# Density and volume per atom of crystals of space group P-6m2

The following table contains calculated values of density and volume per atom for 20 crystals of space group P-6m2. The calculations were carried out in VASP 6.6.1 with PBE. Unlike the other values, the mean atomic mass is not a calculated result. It is taken from the formula.

```
crystal,density (g/cm³),volume per atom (Å³),mean atomic mass (u)
BeB,2.33,7.1,9.91
Mg2Si3N3,3.06,11.8,21.86
CsH5,2.46,15.5,22.99
Ti2B3,4.11,10.3,25.63
CrNCl,4.01,14.0,33.82
ScBSbP3,4.12,18.2,45.07
K3Ge,1.49,53.0,47.48
ScAsS,4.46,18.8,50.65
Zr2Si3,4.82,18.4,53.34
InP2,4.20,23.3,58.92
ZrGa2S2,4.89,20.0,58.96
GaSe5,5.62,22.9,77.43
ZrHf2C3,8.61,15.6,80.71
ScWF,8.06,17.0,82.60
NbPdSe3,5.68,25.5,87.25
FeIrO,11.74,12.4,88.02
GaSbTeSe2,3.37,47.0,95.41
HfBiH2,11.22,14.4,97.37
HoSiI4,4.67,41.5,116.77
SmHfW,12.50,22.7,170.90
```

It can be seen that density and mean atomic mass mostly rise together: the crystals with a higher density usually have a higher mean atomic mass. Not all crystals follow the trend, as Zr2Si3 and GaSbTeSe2 show. The density is higher for Zr2Si3 (4.82 g/cm³ versus 3.37 g/cm³), but the mean atomic mass of Zr2Si3, 53.34 u, is lower than that of GaSbTeSe2, 95.41 u. Density is mean atomic mass divided by volume per atom. GaSbTeSe2 has the heavier atoms, but its volume per atom of 47.0 Å³ exceeds the 18.4 Å³ of Zr2Si3, and this makes GaSbTeSe2 the less dense crystal. The table can be split into the 3 crystals that contain hafnium and the rest. The mean density is 10.78 g/cm³ for the first group and 4.65 g/cm³ for the second.